This section reports calculated density of states near the Fermi level and maximum atomic spin moment for 6 manganese-doped crystals. All values come from r2SCAN calculations carried out in VASP 6.6.1. The geometries used here are not relaxed with the same method as the properties. They come from an earlier relaxation with PBE.

| crystal | crystal structure | defect | DOS within 0.4 eV of the Fermi level (states/eV per atom) | max. spin moment of an atom (μB) |
|---|---|---|---|---|
| HfFe2 | cubic Laves | Mn-doped, cell of 24 atoms | 0.467 | 2.69 |
| LiMg3Ag4 | Im-3m | Mn-doped, cell of 32 atoms | 0.317 | 4.29 |
| NiRuSi4 | P4/mmm | Mn-doped, cell of 24 atoms | 0.344 | 1.90 |
| Mo | bcc | Mn-doped, cell of 32 atoms | 0.593 | 3.41 |
| MoN | P6_3/mmc | Mn-doped, cell of 32 atoms | 0.398 | 3.71 |
| Ti3TaSi8 | C222 | Mn-doped, cell of 24 atoms | 0.299 | 2.49 |

Of the crystals listed, Mn-doped Mo has the highest density of states near the Fermi level, at 0.593 states/eV per atom, and Mn-doped Ti3TaSi8 the lowest density of states near the Fermi level, at 0.299 states/eV per atom. Within this set, knowing the density of states near the Fermi level of a crystal says little about its maximum atomic spin moment.